**Crystals that contain silicon and their density of states near the Fermi level and net spin moment per atom**

The density of states near the Fermi level and net spin moment per atom shown here for 8 crystals that contain silicon were not measured but calculated, with SCAN as implemented in VASP. These calculations were performed on structures relaxed in advance with PBEsol.

\begin{tabular}{lrr}
\hline
crystal & DOS within 0.2 eV of the Fermi level (states/eV per atom) & net moment per atom (μB) \\
\hline
CeRu2Si2 (I4/mmm) & 0.8 & 0.193 \\
Co2SiGe (P2\_1/m) & 0.3 & 0.244 \\
La2FeSiO6 (P4/mmm) & 0.2 & 0.322 \\
NaRu3Si2 (P6/mmm) & 0.7 & 0.381 \\
CrCdSi (C2) & 0.5 & 0.508 \\
Sc2MnSiN4 (P-6m2) & 0.1 & 0.588 \\
TiMnSi2Pb2 (C2/m) & 0.5 & 0.612 \\
CrSiPb (C2) & 0.6 & 0.979 \\
\hline
\end{tabular}

The density of states near the Fermi level ranged from 0.1 states/eV per atom for Sc2MnSiN4 to 0.8 states/eV per atom for CeRu2Si2. The values in the table gave no indication that the net spin moment per atom depended on the density of states near the Fermi level in a systematic way.